Calculated minimum direct gaps of crystals that contain bromine

Calculations with HSE06 in VASP gave the minimum direct gaps listed here for 16 crystals that contain bromine. Geometries were taken from a prior relaxation with PBEsol. No calculation is needed for the mean atomic mass, which follows from the formula.

| crystal | structure | mean atomic mass (u) | minimum direct gap (eV) |
|---|---|---|---|
| Tl2BrCl | R-3m | 131.03 | 2.748 |
| La2I3Br3 | P-6 | 112.28 | 3.779 |
| PdPtBr4 | Pc | 103.52 | 2.170 |
| InSnBr3 | Pnma | 94.65 | 2.688 |
| AgBr | rock salt | 93.89 | 4.009 |
| RbBr | CsCl type | 82.69 | 5.570 |
| Rb2SnBr4Cl2 | I4/mmm | 75.57 | 2.490 |
| Ba2CuBrO2 | R-3m | 75.02 | 3.872 |
| Cs2TiBr3Cl3 | R3m | 73.31 | 2.924 |
| CuBr | wurtzite | 71.72 | 2.257 |
| Y2Br3Cl3 | Pm | 65.48 | 4.527 |
| SrBrF | P4/nmm | 62.17 | 6.436 |
| KBr | rock salt | 59.50 | 5.722 |
| Na6CdBr8 | Fm-3m | 59.31 | 4.676 |
| Na2CuBr3 | P-3m1 | 58.21 | 3.240 |
| Na3As2PBr2 | Fmm2 | 51.20 | 1.444 |

Here the minimum direct gap shows no consistent relation to the mean atomic mass. The minimum direct gap is largest for SrBrF (6.436 eV) and smallest for Na3As2PBr2 (1.444 eV).